### Calculated change in volume per atom, maximum gap near the Fermi level and distance to the site's neighbours of point defects in crystals that contain silicon

For 18 point defects in crystals that contain silicon, the change in volume per atom, maximum gap near the Fermi level and distance to the site's neighbours have been calculated with PBEsol, using the unnamed code. The results are collected in the table below.

```
crystal       crystal structure                      defect  change in volume (%)  max. gap near the Fermi level (eV)  mean distance to neighbours (Å)
BaSi2                      Pnma  Br-doped, cell of 24 atoms                   0.8                                0.24                            3.174
Si3Ge4Sn                  P-43m  Ga-doped, cell of 32 atoms                  −1.5                                0.24                            2.411
Si                         Cmcm  Pb-doped, cell of 60 atoms                   1.4                                0.36                            2.579
SiGe                zinc blende   P-doped, cell of 32 atoms                  −1.2                                0.47                            2.338
TiNiSi             half-Heusler  Rh-doped, cell of 24 atoms                   2.1                                0.52                            2.461
Si4GeSnC4                   I-4  Bi-doped, cell of 40 atoms                   1.6                                0.65                            2.493
ZnGa2SiAs4                I-42m  In-doped, cell of 40 atoms                   1.1                                0.73                            2.593
CdAg2SiS4                Pmn2_1  Cl-doped, cell of 32 atoms                   3.0                                0.89                            2.128
SrCu2SiS4                 I-42m  Sb-doped, cell of 32 atoms                   3.6                                0.90                            2.489
Mg2Si2AsP3                   C2                     4.17% S                  −0.4                                1.09                            2.441
CdCu2SiS4                Pmn2_1  Zn-doped, cell of 32 atoms                  −1.5                                1.14                            2.358
SnSiO4                   C222_1  Sb-doped, cell of 24 atoms                   1.3                                1.48                            1.987
SiS2                      I-42d  Bi-doped, cell of 48 atoms                   2.9                                1.57                            2.588
MgCu2SiS4                Pmn2_1   B-doped, cell of 32 atoms                  −2.4                                1.92                            1.939
Na2La2Si3O10             I4/mmm                       10% F                   1.3                                2.32                            1.788
MgZnSi2N4                    Pc   O-doped, cell of 32 atoms                   1.3                                2.99                            1.737
ZnSiN2                    I-42d  Ga-doped, cell of 40 atoms                   0.7                                3.10                            1.993
Y2Si2O7                    C2/m                    16.7% Sc                  −2.3                                4.86                            2.118
```

- Crystals with a larger distance to the site's neighbours tend to have a smaller maximum gap near the Fermi level, although the relation is not strict.
- Bi-doped SiS2 and P-doped SiGe form an exception: the larger distance to the site's neighbours belongs to Bi-doped SiS2 (2.588 Å, compared with 2.338 Å), whereas its maximum gap near the Fermi level (1.57 eV) is larger than that of P-doped SiGe (0.47 eV).
- Taking separately the 3 crystals that contain oxygen, one obtains a mean maximum gap near the Fermi level of 2.89 eV. The other crystals give a mean of 1.12 eV.